**Crystals that contain oxygen: maximum atomic spin moments**

We ran AM05 calculations in SIESTA 5.4.2 for 17 crystals that contain oxygen, and the table gives their maximum atomic spin moments. The geometries were taken from an earlier relaxation with PBE. The mean atomic mass is fixed by the chemical formula rather than computed.

\begin{tabular}{lrr}
\hline
crystal & mean atomic mass (u) & max. spin moment of an atom (μB) \\
\hline
BaSrLaRuO6 (R3) & 56.09 & 1.9 \\
MgMnO3 (R-3) & 25.45 & 2.8 \\
SrFe2PbO6 (P4/mmm) & 50.25 & 2.9 \\
Sr2YRuO6 (R-3) & 46.12 & 1.8 \\
CoSbO3 (P4mm) & 45.74 & 2.8 \\
Sr2MnO4 (I4/mmm) & 42.02 & 2.6 \\
TaFeO4 (P2\_1/c) & 50.13 & 3.8 \\
NaVO2 (C2/m) & 26.48 & 1.6 \\
BeCo2O3 (Imm2) & 29.15 & 2.1 \\
CoNiO2 (Pmmm) & 37.41 & 2.4 \\
Mn2GeO4 (spinel) & 35.21 & 4.5 \\
VInB2O6 (R-3) & 28.34 & 1.8 \\
ZrRuPb2O6 (P4/mmm) & 70.27 & 1.1 \\
Mg2ZnCuO4 (P4mm) & 30.19 & 0.0 \\
LuCrO3 (Pnma) & 54.99 & 2.7 \\
V2O3 (R-3c) & 29.98 & 1.0 \\
YCrO3 (Pnma) & 37.78 & 2.7 \\
\hline
\end{tabular}

We see no clear relation between the mean atomic mass and the maximum atomic spin moment here.

Calculations like these leave open whether every crystal can be made, and a few of them exist only on paper.